### Calculated maximum shift of a host atom and outward shift of the neighbours of silicon vacancies in crystals that contain germanium

For this report I calculated the maximum shift of a host atom and outward shift of the neighbours of 13 silicon vacancies in crystals that contain germanium, using PBEsol in the unnamed code, and the results are gathered in the table below.

\begin{tabular}{lrrrr}
\hline
crystal & crystal structure & defect & max. shift of a host atom (Å) & mean outward shift of neighbours (Å) \\
\hline
Si3Ge & P3m1 & Si vacancy (next to 4 Si), cell of 71 atoms & 2.17 & -0.585 \\
Si5Ge5Pb2 & P3m1 & Si vacancy (site 3 of 5), cell of 35 atoms & 1.42 & -0.436 \\
Si9Ge & R3m & Si vacancy (site 5 of 9), cell of 39 atoms & 0.51 & -0.150 \\
Si11Ge3 & Cm & Si vacancy (site 10 of 11), cell of 55 atoms & 0.49 & -0.333 \\
Si9GeSn2 & P31m & Si vacancy (next to 1 Ge, 1 Si and 2 Sn), cell of 35 atoms & 0.43 & -0.312 \\
Si2Ge & P3m1 & Si vacancy (site 8 of 8), cell of 47 atoms & 0.38 & -0.145 \\
Pd6Si2Ge & P3 & Si vacancy (site 2 of 2), cell of 26 atoms & 0.22 & -0.054 \\
Pd5PtSi2Ge & Pm & Si vacancy (next to 8 Pd and 1 Pt), cell of 26 atoms & 0.19 & 0.036 \\
Ta2W3Si5Ge5 & Cm & Si vacancy (next to 3 Ge, 2 Si, 1 Ta and 4 W), cell of 44 atoms & 0.17 & -0.019 \\
Ni2Pt2Si3Ge & Pm & Si vacancy (next to 4 Ni and 1 Pt), cell of 31 atoms & 0.14 & 0.076 \\
VW4Si7Ge3 & Cm & Si vacancy (site 3 of 7), cell of 29 atoms & 0.13 & -0.023 \\
W2MoSi5Ge & Cm & Si vacancy (next to 1 Ge, 1 Mo, 4 Si and 4 W), cell of 26 atoms & 0.13 & -0.009 \\
Ti2Pt2SiGe & R3m & Si vacancy, cell of 23 atoms & 0.08 & 0.068 \\
\hline
\end{tabular}

Crystals whose outward shift of the neighbours is larger mostly turn out to have a smaller maximum shift of a host atom. One exception concerns the Si vacancy in Pd5PtSi2Ge and the Si vacancy in VW4Si7Ge3. The outward shift of the neighbours is larger for the Si vacancy in Pd5PtSi2Ge (0.036 Å) than for the Si vacancy in VW4Si7Ge3 (-0.023 Å), while the maximum shift of a host atom of the Si vacancy in Pd5PtSi2Ge, at 0.19 Å, is larger than that of the Si vacancy in VW4Si7Ge3, at 0.13 Å.